### Films with (11-20) faces compared by surface energy and work function

Here we collect calculated surface energy and work function for 9 films with (11-20) faces. The calculations used PBE and were run in SIESTA.

```
crystal            crystal structure    film  surface energy (J/m²)  work function (eV)
CrAgSe2(11-20)                   R3m   3.8 Å                   0.39               4.822
CoRh(11-20)                     R-3m   5.3 Å                   2.39               4.232
MoN(11-20)                   WC type   7.1 Å                   2.06               4.100
TiIn(11-20)                  WC type   7.7 Å                   1.05               3.420
PdTeSe(11-20)                   P3m1   5.9 Å                   0.57               4.993
TiAl4(11-20)                    R-3m   5.9 Å                   1.23               3.646
InAu2SnSb2(11-20)                R3m   9.7 Å                   0.47               4.110
In2Bi(11-20)                P6_3/mmc  11.0 Å                   0.32               3.810
ScTaPd2Sn2(11-20)                R3m   6.7 Å                   1.66               4.032
```

Looking at the work function column, the largest value is 4.993 eV for PdTeSe(11-20) and the smallest is 3.420 eV for TiIn(11-20). In this table there is no clear relation between the work function and the surface energy. MoN(11-20) and InAu2SnSb2(11-20) have nearly the same work function (4.100 eV and 4.110 eV) but clearly different surface energies: 2.06 J/m² and 0.47 J/m². If we separate out the 3 crystals that contain indium, their mean work function comes to 3.780 eV, against 4.304 eV for the rest.